Computed ionisation energy and band gap for a set of films with (010) faces

For each of the 7 films with (010) faces below, the ionisation energy and band gap were calculated with HSE06, using VASP. These calculations start from structures that had already been relaxed with PBEsol.

```
crystal,crystal structure,film,ionisation energy (eV),band gap (eV)
Li2AgCl3(010),Immm,13.1 Å,6.65,4.4
TiO2(010),Pbca,13.8 Å,8.82,3.8
Al2GaSb3(010),Imm2,19.6 Å,5.11,1.2
HfTiO4(010),P2_1/m,5.8 Å,8.68,5.9
HfO2(010),P2_1/c,7.8 Å,4.68,3.0
ZrHfO4(010),P2_1/m,7.1 Å,6.86,5.1
GaCuSeS(010),Cc,7.7 Å,5.98,2.4
```

The band gap ranges from 1.2 eV for Al2GaSb3(010) to 5.9 eV for HfTiO4(010). As a rule, though not always, a higher ionisation energy comes with a larger band gap. TiO2(010) does not follow this pattern: its ionisation energy is higher than that of ZrHfO4(010) (8.82 eV against 6.86 eV), yet its band gap is smaller (3.8 eV against 5.1 eV). Splitting the table, the 4 crystals that contain oxygen give a mean band gap of 4.5 eV, while the others give 2.7 eV.